## The maximum atomic spin moment and gap between filled and empty levels of point defects in crystals that contain oxygen

We collect here the maximum atomic spin moment and gap between filled and empty levels of 8 point defects in crystals that contain oxygen. PBE+D3(BJ) calculations in CP2K provide every value. Before these calculations, the crystal structures had been relaxed with PBEsol.

```
crystal,crystal structure,defect,max. spin moment of an atom (μB),gap between filled and empty levels (eV)
KLaO2,R-3m,"K vacancy, cell of 27 atoms",0.118,0.000
Mg3ZnO4,R-3m,"Zn vacancy, cell of 31 atoms",0.259,0.000
Al3GaO6,Cm,"Al vacancy (site 3 of 3), cell of 29 atoms",0.661,0.030
AlAsN2O,Cc,"Hg-doped, cell of 30 atoms",0.402,0.278
MgZn6CdO8,Cm,"N-doped, cell of 32 atoms",0.546,0.000
LuAlGa2O6,R3,"Mg-doped, cell of 40 atoms",0.092,0.000
LiIO3,P6_3,16.7% N,0.852,0.577
Mg3Al2O6,R3m,5.56% N,0.847,0.715
```

Crystals with a larger gap between filled and empty levels tend to have a larger maximum atomic spin moment as well. One exception involves Hg-doped AlAsN2O and the Al vacancy in Al3GaO6. Although Hg-doped AlAsN2O has the larger gap between filled and empty levels, with 0.278 eV against 0.030 eV, its maximum atomic spin moment of 0.402 μB is smaller than that of the Al vacancy in Al3GaO6, 0.661 μB.